### Comparison of density of states near the Fermi level and mean nearest-neighbour distance across crystals that contain carbon

For 13 crystals that contain carbon, the density of states near the Fermi level and mean nearest-neighbour distance were calculated with PBEsol, using the unnamed code, and the results are collected in the following table. No calculation is needed for the mean atomic mass, which is determined by the formula of each crystal.

```
crystal	DOS within 0.2 eV of the Fermi level (states/eV per atom)	mean atomic mass (u)	mean nearest-neighbour distance (Å)
Li2BC2 (I4/mmm)	0.3	9.7	1.72
Ti2CN (Pmmn)	0.3	30.4	2.11
Si3SnC4 (Cm)	0.2	31.4	1.80
ZrTi2C3 (Immm)	0.2	37.2	2.18
ZrMoC2 (P3m1)	0.5	52.8	2.11
Nb3CN2 (I4/mmm)	0.4	53.1	2.18
Nb2SiC (Pmc2_1)	0.4	56.5	2.23
Nb6BC3 (Amm2)	0.4	60.4	2.28
In2Co3Ni3C2 (P-4m2)	0.8	60.7	2.06
Nb2C (Pnnm)	0.5	65.9	2.16
ZrTaC2 (P4/nmm)	0.2	74.0	2.22
Hf2Ta3C5 (R-3m)	0.3	96.0	2.24
Gd2C (R-3m)	0.7	108.8	2.47
```

The largest mean nearest-neighbour distance in the table is found for Gd2C, at 2.47 Å, and the smallest mean nearest-neighbour distance for Li2BC2, at 1.72 Å. On the whole, a larger mean nearest-neighbour distance is accompanied by a higher mean atomic mass, though some exceptions occur.

An exception to this is found in ZrTi2C3 and In2Co3Ni3C2. The mean nearest-neighbour distance of ZrTi2C3 is larger (2.18 Å against 2.06 Å), yet its mean atomic mass is lower, at 37.2 u compared with 60.7 u. Likewise, the tendency is not followed by Nb2SiC and Nb2C. For Nb2SiC, a mean nearest-neighbour distance of 2.23 Å is found, against 2.16 Å for Nb2C, while the mean atomic mass of Nb2SiC (56.5 u) is lower than that of Nb2C (65.9 u).